**Crystals of two elements: calculated volume per atom and density**

We calculated the volume per atom and density of 10 crystals of two elements using optB88-vdW as implemented in VASP, and the results are collected in the following table. The mean atomic mass requires no calculation, as it is fixed by the chemical formula.

```
crystal  structure  volume per atom (Å³)  mean atomic mass (u)  density (g/cm³)
HfO2        Pca2_1                  11.2                  70.2             10.4
SnO2      P4_2/mnm                  12.5                  50.2              6.7
BAs      CsCl type                  13.3                  42.9              5.4
TiSi2         Fddd                  14.3                  34.7              4.0
PtS2     CdI2 type                  18.9                  86.4              7.6
MnSn2       I4/mcm                  19.8                  97.5              8.2
ZnS       wurtzite                  20.1                  48.7              4.0
CdS       wurtzite                  25.9                  72.2              4.6
Na3Bi     P6_3/mmc                  30.7                  69.5              3.8
CsMg3         Pmm2                  37.3                  51.5              2.3
```

The volume per atom is largest for CsMg3 (37.3 Å³) and smallest for HfO2 (11.2 Å³). In general, a larger volume per atom goes along with a lower density in this set. Not all pairs follow the trend. For MnSn2, the volume per atom is larger than for BAs (19.8 Å³ against 13.3 Å³), while the density of MnSn2 (8.2 g/cm³) is higher than that of BAs (5.4 g/cm³). The mean atomic mass accounts for the order of the densities. With 97.5 u against 42.9 u, the atoms of MnSn2 are heavier than those of BAs, which makes MnSn2 the denser crystal despite its larger volume per atom. The volume per atom of MnSn2 (19.8 Å³) is close to that of ZnS (20.1 Å³), yet the two differ markedly in density, with 8.2 g/cm³ against 4.0 g/cm³.